Calculations with optB88-vdW in SIESTA 5.4.2 give the formation energy and mean nearest-neighbour distance for each of the 8 crystals of space group Pm that contain sulfur in the table.

```
crystal     formation energy (eV/atom)  mean nearest-neighbour distance (Å)
Re4Se3S5                         -0.42                                 2.45
Bi2TeSeS                         -0.40                                 2.94
Sn4Se3S5                         -0.49                                 2.68
ZrTiS6                           -1.39                                 2.33
ZrTiSe3S3                        -1.18                                 2.44
Zr4Se3S5                         -1.55                                 2.57
Pb2SeSO6                         -1.21                                 1.87
Bi4Te3Se2S                       -0.34                                 2.97
```

On the whole, the formation energy and the mean nearest-neighbour distance rise together: where the formation energy is higher, the mean nearest-neighbour distance is mostly larger too. An exception can be seen in ZrTiSe3S3 and Zr4Se3S5. With a formation energy of -1.18 eV/atom against -1.55 eV/atom, ZrTiSe3S3 has the higher formation energy, and still its mean nearest-neighbour distance is smaller: 2.44 Å against 2.57 Å for Zr4Se3S5.